## Density and mean nearest-neighbour distance of crystals of space group Pa-3

This entry gives density and mean nearest-neighbour distance for 9 crystals of space group Pa-3. The values come from r2SCAN calculations in VASP 6.6.1. Mean atomic mass comes from the formula alone, not from the calculations.

```
crystal,density (g/cm³),mean atomic mass (u),mean nearest-neighbour distance (Å)
VTe2,6.492,102,2.8166
PtTe2,10.162,150,2.7386
ReTe2,10.542,147,2.6913
SiSe2,5.281,62,2.5210
RhSe2,7.818,87,2.5137
SiS2,3.267,31,2.3404
CdP2,4.486,58,2.2666
MnS2,4.691,40,2.2435
SiO2,4.546,20,1.8164
```

Density ranges from 3.267 g/cm³ for SiS2 to 10.542 g/cm³ for ReTe2. Mean atomic mass and density tend to rise together. Where the mean atomic mass is higher, the density is mostly higher.

Compare VTe2 with RhSe2. VTe2 has the higher mean atomic mass (102 u against 87 u), but its density is lower (6.492 g/cm³ against 7.818 g/cm³). Why is VTe2 less dense than RhSe2 with heavier atoms? Its atoms take up more room, 26.10 Å³ per atom against 18.47 Å³. The 3 crystals that contain tellurium have a mean density of 9.065 g/cm³. The others have a mean density of 5.015 g/cm³.